Each row is one of 6 hafnium interstitials. The maximum shift of a host atom and density of states near the Fermi level come from calculations with PBEsol. The program was the unnamed code.

\begin{tabular}{lrrrr}
\hline
crystal & crystal structure & defect & max. shift of a host atom (Å) & DOS within 0.4 eV of the Fermi level (states/eV per atom) \\
\hline
ZrHf4C5 & C2/m & Hf interstitial, cell of 31 atoms & 0.495 & 0.2 \\
HfH2 & I4/mmm & Hf interstitial, cell of 25 atoms & 1.059 & 0.2 \\
Hf3GaC & Cmcm & Hf interstitial, cell of 31 atoms & 0.809 & 0.5 \\
Hf3Ge2 & P4/mbm & Hf interstitial, cell of 41 atoms & 0.758 & 0.5 \\
HfVN2 & P-6m2 & Hf interstitial, cell of 33 atoms & 0.289 & 0.6 \\
ZrHfTa2N2 & P4mm & Hf interstitial, cell of 25 atoms & 2.408 & 0.6 \\
\hline
\end{tabular}

The largest maximum shift of a host atom belongs to the Hf interstitial in ZrHfTa2N2, with 2.408 Å. The smallest maximum shift of a host atom belongs to the Hf interstitial in HfVN2, with 0.289 Å. These crystals show no clear relation between density of states near the Fermi level and maximum shift of a host atom.